**Calculated minimum direct gap, ionisation energy and electron affinity for films that contain gallium**

The table lists the minimum direct gap, ionisation energy and electron affinity of 6 films that contain gallium, all calculated with LDA in VASP. Geometries were taken from a prior relaxation with PBEsol.

| crystal | crystal structure | film | minimum direct gap (eV) | ionisation energy (eV) | electron affinity (eV) |
|---|---|---|---|---|---|
| AlGaInAs3(11-20) | P3m1 | 6.2 Å | 0.6 | 5.31 | 5.0 |
| GaTlTe2(101) | I4/mcm | 10.5 Å | 0.8 | 4.86 | 4.4 |
| GaSb(11-20) | wurtzite | 8.6 Å | 1.2 | 4.97 | 4.1 |
| GaN(10-10) | wurtzite | 11.0 Å | 1.6 | 6.04 | 4.4 |
| ScGaN2(11-20) | P3m1 | 10.1 Å | 1.9 | 4.68 | 2.8 |
| AlGaO3(11-20) | R-3 | 7.3 Å | 2.3 | 7.38 | 5.1 |

- The electron affinity and the ionisation energy broadly go together: crystals whose electron affinity is larger mostly have a higher ionisation energy.
- A departure from this is found for AlGaInAs3(11-20) and GaN(10-10). Although the electron affinity of AlGaInAs3(11-20) is larger (5.0 eV versus 4.4 eV), its ionisation energy is lower (5.31 eV versus 6.04 eV).
- The electron affinity ranges from 2.8 eV for ScGaN2(11-20) to 5.1 eV for AlGaO3(11-20).